Maximum zone-centre phonon frequency without LO shift and Debye temperature of crystals that contain titanium

For 12 crystals that contain titanium, maximum zone-centre phonon frequency without LO shift and Debye temperature were calculated with PET-OMat-S in UPET and are tabulated below.

| crystal | structure | max. phonon at Γ, no LO shift (cm⁻¹) | elastic Debye temperature (K) |
|---|---|---|---|
| Ti2Ta | cubic Laves | 354.76 | 158 |
| Ti3Ta3Al2 | R32 | 298.75 | 290 |
| TiNiGe2 | Pmn2_1 | 293.52 | 294 |
| TiNbW2Si4 | Pmm2 | 414.18 | 307 |
| TiNbCoRu | P4mm | 295.52 | 399 |
| TiTaAl2 | P4/mmm | 304.93 | 405 |
| TiVMnNi | P4mm | 331.17 | 410 |
| TiCo4W | F-43m | 381.64 | 483 |
| HfTiN2 | C2/m | 598.13 | 573 |
| TiNb2Si6 | C222 | 390.19 | 648 |
| TiVSi4 | P2/c | 445.53 | 721 |
| CaTiO3 | cubic perovskite | 558.80 | 747 |

- Where the Debye temperature is higher, the maximum zone-centre phonon frequency without LO shift is usually higher too.
- Counter to this, the maximum zone-centre phonon frequency without LO shift of TiNbCoRu (295.52 cm⁻¹) is lower than that of Ti2Ta (354.76 cm⁻¹), although TiNbCoRu has the higher Debye temperature (399 K against 158 K).
- TiVMnNi and TiNbW2Si4 also deviate, since TiVMnNi has the higher Debye temperature (410 K vs. 307 K) but the lower maximum zone-centre phonon frequency without LO shift (331.17 cm⁻¹ vs. 414.18 cm⁻¹).
- HfTiN2 has the highest maximum zone-centre phonon frequency without LO shift (598.13 cm⁻¹), TiNiGe2 the lowest (293.52 cm⁻¹).
- Averaged over the 3 crystals that contain tantalum, the maximum zone-centre phonon frequency without LO shift is 319.48 cm⁻¹. The remaining crystals average 412.08 cm⁻¹.